# Calculated mean nearest-neighbour distance, maximum atomic spin moment and density of crystals of space group R3

This table lists the mean nearest-neighbour distance, maximum atomic spin moment and density of 10 crystals of space group R3. All values were calculated with PBE in VASP 6.6.1.

```
crystal     mean nearest-neighbour distance (Å)  max. spin moment of an atom (μB)  density (g/cm³)
MgZn3Cu2O6                                 1.98                               0.6             5.02
Cr3FeSi4                                   2.31                               0.8             5.66
HfMnNi2O6                                  1.96                               1.3             7.23
AlNi2SbO6                                  1.97                               1.5             5.87
Fe4Si3Sn                                   2.34                               1.5             7.08
FeRuBi2O6                                  2.09                               3.7             8.68
InFe3O6                                    1.96                               3.8             5.76
MnSnSe3                                    2.59                               4.0             5.50
BaHfMn2O6                                  2.04                               4.3             6.76
GdAl2GaO6                                  1.96                               6.8             6.00
```

In this set, GdAl2GaO6 has the largest maximum atomic spin moment: 6.8 μB. MgZn3Cu2O6 lies at the other end, with 0.6 μB. In this table, knowing the density of a crystal tells you little about its maximum atomic spin moment. The two are not clearly linked. A similar density does not mean a similar maximum atomic spin moment. Cr3FeSi4 and InFe3O6 show this. The density is 5.66 g/cm³ against 5.76 g/cm³, but the maximum atomic spin moment is 0.8 μB against 3.8 μB. Not all of these crystals may be possible to make. Calculations of this kind do not show it, and some exist only on paper.